### Maximum zone-centre phonon frequency without LO shift, minimum optical phonon frequency and transverse speed of sound of crystals of three elements

This table contains calculated values of maximum zone-centre phonon frequency without LO shift, minimum optical phonon frequency and transverse speed of sound for 10 crystals of three elements. All calculations were done in the unnamed plane-wave code using r2SCAN+D3(BJ).

| crystal | max. phonon at Γ, no LO shift (cm⁻¹) | min. optical phonon at Γ (cm⁻¹) | transverse speed of sound (km/s) |
|---|---|---|---|
| MgCuBi (half-Heusler) | 200.7 | 149.38 | 2.2 |
| Zn3TeS2 (I-4m2) | 311.8 | 62.44 | 2.5 |
| KNa2Cl3 (Immm) | 234.6 | 77.28 | 2.6 |
| La2ReO5 (P4/n) | 764.0 | 69.26 | 2.8 |
| SrCa2F6 (I4/mmm) | 416.7 | 106.79 | 3.3 |
| ZnSiN2 (P-6m2) | 634.1 | -474.51 | 3.9 |
| HfGeO4 (Cmmm) | 827.9 | 133.42 | 3.9 |
| MgGeN2 (P3m1) | 845.7 | 164.59 | 4.3 |
| ScInN2 (R-3m) | 608.6 | 142.25 | 4.3 |
| ZrGeO4 (Cmmm) | 813.6 | 126.39 | 4.5 |

Of all crystals in the table, ZrGeO4 has the highest transverse speed of sound, at 4.5 km/s. MgCuBi has the lowest, at 2.2 km/s. The maximum zone-centre phonon frequency without LO shift and the transverse speed of sound tend to increase together: crystals with a higher maximum zone-centre phonon frequency without LO shift mostly have a higher transverse speed of sound.

One exception is La2ReO5. Its maximum zone-centre phonon frequency without LO shift is higher than that of ScInN2 (764.0 cm⁻¹ against 608.6 cm⁻¹), but its transverse speed of sound, 2.8 km/s, is lower than that of ScInN2, 4.3 km/s. Separating the 3 crystals that contain germanium from the others gives mean transverse speeds of sound of 4.2 km/s and 3.1 km/s, respectively.

Negative entries in the phonon table represent imaginary frequencies, which show that the structure is not stable in the form given.